None of the values below were measured. The density of states near the Fermi level, Fermi velocity and density of these 7 crystals of three elements were calculated with HSE06 in the unnamed code.

```json
[
  {"crystal": "ZrAlNi2 (Heusler)", "DOS within 0.2 eV of the Fermi level (states/eV per atom)": 0.6, "mean Fermi velocity (×10⁵ m/s)": 4.176, "density (g/cm³)": 6.96},
  {"crystal": "BaZn2Ni (R3m)", "DOS within 0.2 eV of the Fermi level (states/eV per atom)": 0.5, "mean Fermi velocity (×10⁵ m/s)": 5.439, "density (g/cm³)": 5.86},
  {"crystal": "VSiO2 (R-3m)", "DOS within 0.2 eV of the Fermi level (states/eV per atom)": 0.5, "mean Fermi velocity (×10⁵ m/s)": 4.490, "density (g/cm³)": 4.90},
  {"crystal": "V2GaC (R3m)", "DOS within 0.2 eV of the Fermi level (states/eV per atom)": 0.4, "mean Fermi velocity (×10⁵ m/s)": 4.227, "density (g/cm³)": 6.61},
  {"crystal": "YInCu2 (Heusler)", "DOS within 0.2 eV of the Fermi level (states/eV per atom)": 0.3, "mean Fermi velocity (×10⁵ m/s)": 8.301, "density (g/cm³)": 7.50},
  {"crystal": "InCd2N (R-3m)", "DOS within 0.2 eV of the Fermi level (states/eV per atom)": 0.2, "mean Fermi velocity (×10⁵ m/s)": 6.786, "density (g/cm³)": 7.71},
  {"crystal": "V2CrFe (Heusler)", "DOS within 0.2 eV of the Fermi level (states/eV per atom)": 0.2, "mean Fermi velocity (×10⁵ m/s)": 4.290, "density (g/cm³)": 7.51}
]
```

Where the density of states near the Fermi level is higher, the density is mostly lower. Not every pair fits. With a density of states near the Fermi level of 0.6 states/eV per atom, ZrAlNi2 is ahead of BaZn2Ni at 0.5 states/eV per atom, but its density of 6.96 g/cm³ is higher than the 5.86 g/cm³ of BaZn2Ni. InCd2N tops the list for density with 7.71 g/cm³, while VSiO2 comes last with 4.90 g/cm³.